### A computational survey of band gaps in crystals that contain lanthanum

I calculated the band gaps of 13 crystals that contain lanthanum with r2SCAN in GPAW and list the results in the table below. Before these calculations, I relaxed the crystal structures with a different method, PBEsol. The mean atomic mass is taken from the formula of each crystal and does not come from the computations. These calculations do not show whether all of these crystals can be made, and some of them exist only on paper.

\begin{tabular}{lrrr}
\hline
crystal & structure & mean atomic mass (u) & band gap (eV) \\
\hline
La2Zn3Pd4Ge3 & P6/mmm & 93 & 0.000 \\
LaZn3Si2 & P6/mmm & 65 & 0.000 \\
KLaHf2O6 & Amm2 & 63 & 4.122 \\
LaIrSi3 & I4mm & 83 & 0.000 \\
KLaTi2O6 & P4/mmm & 37 & 2.300 \\
NaLaTi2O6 & P4/mmm & 35 & 2.430 \\
Cs2NaLaCl6 & Fm-3m & 64 & 5.617 \\
LaZn5 & P6/mmm & 78 & 0.000 \\
LaSc3As4 & Pm-3m & 72 & 0.000 \\
LaNi2Ge2 & I4/mmm & 80 & 0.000 \\
SrLaGaO4 & I4mm & 51 & 3.805 \\
LaMg2Te3F & P-6m2 & 84 & 1.858 \\
LaYAl2O6 & I-42m & 38 & 4.207 \\
\hline
\end{tabular}

Averaged over the 5 crystals that contain oxygen, the band gap is 3.373 eV. The remaining crystals average 0.934 eV. Crystals with a larger band gap tend to have a lower mean atomic mass. An exception is found for Cs2NaLaCl6 and KLaTi2O6: the band gap of Cs2NaLaCl6 is larger (5.617 eV against 2.300 eV), yet its mean atomic mass is higher (64 u against 37 u). The tendency fails as well for LaMg2Te3F against LaZn3Si2: the band gap is larger for LaMg2Te3F (1.858 eV vs. 0.000 eV), but the mean atomic mass of LaMg2Te3F is higher (84 u vs. 65 u).